The entries of the following table give the density, formation energy and volume per atom of 14 crystals of space group P4/mmm, as computed with PBEsol in GPAW. Unlike the other columns, the mean atomic mass does not come from the calculations. It is fixed by the formula of each crystal.

```
crystal     density (g/cm³)  formation energy (eV/atom)  volume per atom (Å³)  mean atomic mass (u)
AlCu9Pt2              11.14                     -0.1517                 12.29                    82
Fe6PdPt               10.57                      0.0286                 12.50                    80
Al2Ir                  8.06                     -0.6147                 16.91                    82
AlCu3                  7.47                     -0.1897                 12.09                    54
VWSi4                  7.38                     -0.4865                 13.01                    58
LaMnZn2                7.35                      0.0127                 18.33                    81
CdFeO2                 7.26                     -0.9020                 11.44                    50
HfTiSi2                6.70                     -0.5026                 17.51                    71
Ba2ScNbO6              6.11                     -3.1616                 13.82                    51
NaLaNb2O6              5.81                     -2.7977                 12.69                    44
Sc2BiIO4               5.38                     -2.3778                 18.89                    61
Ca2ZrSnO6              4.81                     -2.7028                 13.32                    39
Cs2GePbBr6             4.63                     -1.3267                 36.80                   103
CsRbPb2Br6             4.59                     -1.3816                 40.23                   111
```

Among all entries, the highest density is found for AlCu9Pt2 and the lowest density for CsRbPb2Br6, with values of 11.14 g/cm³ and 4.59 g/cm³ respectively. In these crystals, a higher formation energy generally goes along with a higher density. The trend does not hold for every pair. For Cs2GePbBr6 the formation energy is -1.3267 eV/atom, higher than the -3.1616 eV/atom of Ba2ScNbO6, but the density of Cs2GePbBr6 is 4.63 g/cm³, which is lower than the 6.11 g/cm³ found for Ba2ScNbO6. A further exception is found in LaMnZn2 and Al2Ir. With 0.0127 eV/atom, LaMnZn2 has a higher formation energy than Al2Ir, which has -0.6147 eV/atom, but the density of LaMnZn2, 7.35 g/cm³, is lower than the 8.06 g/cm³ of Al2Ir. Separating the table into the 3 crystals that contain aluminium and the rest gives mean values of the density of 8.89 g/cm³ and 6.42 g/cm³ respectively.